Calculated ionisation energy and surface energy of films that contain magnesium

Below are the ionisation energy and surface energy of 11 films that contain magnesium, all calculated in GPAW at the PBEsol level.

```
crystal         crystal structure    film  ionisation energy (eV)  surface energy (J/m²)
MgZn3O4(11-20)               P3m1   8.1 Å                     5.9                    1.1
MgSiO3(100)                  C2/m  10.3 Å                     6.5                    1.1
MgS(110)                rock salt   5.5 Å                     4.7                    1.2
Mg3ZnS4(11-20)              P-6m2   4.2 Å                     6.0                    0.5
MgHf2O5(001)                 Cmcm  10.4 Å                     5.4                    1.8
Mg2SnS3(010)                 Immm  13.7 Å                     4.3                    0.3
CaMgO4(001)                P2_1/c  10.3 Å                     4.6                    0.7
Mg2ZnO3(10-10)              P-3m1   7.8 Å                     4.1                    2.7
MgTa2O6(001)             P4_2/mnm  18.4 Å                     7.5                    2.2
CaMg2Sb2(0001)              P-3m1  14.9 Å                     3.9                    0.6
Mg2SiO4(010)                 Pbam   8.8 Å                     5.9                    1.7
```

The surface energy is highest for Mg2ZnO3(10-10), at 2.7 J/m², and lowest for Mg2SnS3(010), at 0.3 J/m². Here surface energy and ionisation energy vary without a clear connection. For the 7 crystals that contain oxygen, the surface energy averages 1.6 J/m². For the others it averages 0.7 J/m².